# Calculated values: minimum direct gaps of crystals that contain aluminium

Calculation setup: PBE, code Elk 10.4.9. The table gives minimum direct gaps for 8 crystals that contain aluminium. The input structures are LDA-relaxed. Unlike the other columns, mean atomic mass follows from the formula and was not calculated.

| crystal | minimum direct gap (eV) | mean atomic mass (u) |
|---|---|---|
| AlN (wurtzite) | 4.368 | 20.5 |
| Al3InN4 (Pm-3m) | 3.460 | 31.5 |
| Al3As2P (P3m1) | 2.118 | 43.6 |
| Al6As5P (P3m1) | 2.108 | 47.3 |
| Al3As2P (I-4m2) | 1.808 | 43.6 |
| Al6SbAs5 (P3m1) | 0.888 | 54.9 |
| Al2SbAs (R3m) | 0.548 | 62.7 |
| AlGaSbAs (P3m1) | 0.377 | 73.3 |

- The largest minimum direct gap in the table belongs to AlN (4.368 eV), the smallest to AlGaSbAs (0.377 eV).
- Sorting by mean atomic mass roughly reverses the order by minimum direct gap, with a higher mean atomic mass usually meaning a smaller minimum direct gap.
- Al6As5P and Al3As2P (I-4m2) do not fit the tendency. The mean atomic mass of Al6As5P is higher (47.3 u against 43.6 u), while its minimum direct gap is larger (2.108 eV against 1.808 eV).
- For the 3 entries that contain antimony, the average minimum direct gap comes to 0.604 eV, and for the remainder to 2.772 eV.